The table lists the surface energy and work function of 9 films that contain molybdenum. All values were calculated with PBEsol in the unnamed code.

```
crystal          crystal structure    film  surface energy (J/m²)  work function (eV)
Pd4Mo(10-11)                  R-3m   9.5 Å                  2.124                4.82
TiMoN(100)                    Imma   8.3 Å                  2.220                3.63
Mo2O3(10-11)                  R-3c   9.7 Å                  2.382                3.97
HfTiMo2Si4(100)               C2/m  12.5 Å                  2.466                4.02
Ti2Mo5(100)                   C2/m   9.8 Å                  2.847                3.85
TaNb4Mo5(110)               P4/mmm   9.0 Å                  2.858                4.55
TiNb2Mo3(101)               P4/mmm  12.0 Å                  3.019                3.76
IrMo(10-10)                   R-3m   5.5 Å                  3.056                4.70
WMo2(001)                     Cmcm  11.1 Å                  3.282                4.68
```

Here, knowing the work function says little about the surface energy. The work function is largest for Pd4Mo(10-11), at 4.82 eV, and smallest for TiMoN(100), at 3.63 eV.